The mean nearest-neighbour distance and density given here for 11 crystals of space group R-3m were obtained by calculation, using PET-OMat-S as implemented in UPET. Unlike the other columns, the mean atomic mass was not calculated but taken from the formula of each crystal.

| crystal | mean atomic mass (u) | mean nearest-neighbour distance (Å) | density (g/cm³) |
|---|---|---|---|
| NiMoSi4 | 44.5 | 2.363 | 5.068 |
| Zr5SiN8 | 42.6 | 2.058 | 5.500 |
| GeSnTe2 | 111.6 | 3.068 | 6.207 |
| Zr3TiN4 | 47.2 | 2.247 | 6.805 |
| LaNdBi2 | 175.3 | 3.285 | 8.136 |
| Nb3Ru2N5 | 55.1 | 2.153 | 8.722 |
| InHg | 157.7 | 3.116 | 9.709 |
| LiAu | 102.0 | 2.705 | 10.508 |
| Cu3Au | 96.9 | 2.576 | 11.739 |
| PdRh | 104.7 | 2.697 | 11.864 |
| RhRu4 | 101.4 | 2.665 | 12.150 |

The largest mean nearest-neighbour distance in the table belongs to LaNdBi2, at 3.285 Å. The smallest belongs to Zr5SiN8, at 2.058 Å. Looking at the mean atomic mass and the mean nearest-neighbour distance side by side, the two tend to rise together. Nb3Ru2N5 and NiMoSi4 go against this tendency. The mean atomic mass of Nb3Ru2N5 (55.1 u) is higher than that of NiMoSi4 (44.5 u), yet its mean nearest-neighbour distance (2.153 Å) is smaller than the mean nearest-neighbour distance of NiMoSi4 (2.363 Å).